**Results for antimony-doped crystals: maximum atomic spin moment and substitution energy**

This table gives the maximum atomic spin moment and substitution energy for 7 antimony-doped crystals. The values come from calculations with PBEsol, done in VASP.

```
crystal   crystal structure                             defect  max. spin moment of an atom (μB)  substitution energy (eV)
SnS2                  I-42d         Sb-doped, cell of 30 atoms                             0.123                       1.5
InNi3            Cu3Au type         Sb-doped, cell of 32 atoms                             0.188                      -0.7
Si3N4                P6_3/m         Sb-doped, cell of 42 atoms                             0.216                       6.8
UOs2Si2              I4/mmm         Sb-doped, cell of 40 atoms                             1.611                       2.2
Mn3Sn              P6_3/mmc         Sb-doped, cell of 24 atoms                             1.663                      -0.2
Cr2CuSe4             spinel         Sb-doped, cell of 28 atoms                             2.828                       1.3
Ga2FeS4                   –  Sb-doped, sheet, cell of 28 atoms                             3.109                       0.7
```

At the top of the range in maximum atomic spin moment stands Sb-doped Ga2FeS4, with 3.109 μB. At the bottom stands Sb-doped SnS2, with 0.123 μB. The substitution energy does not follow the maximum atomic spin moment in any clear way in this table.

The defects are neutral. Their energies are for atoms exchanged with the pure elements.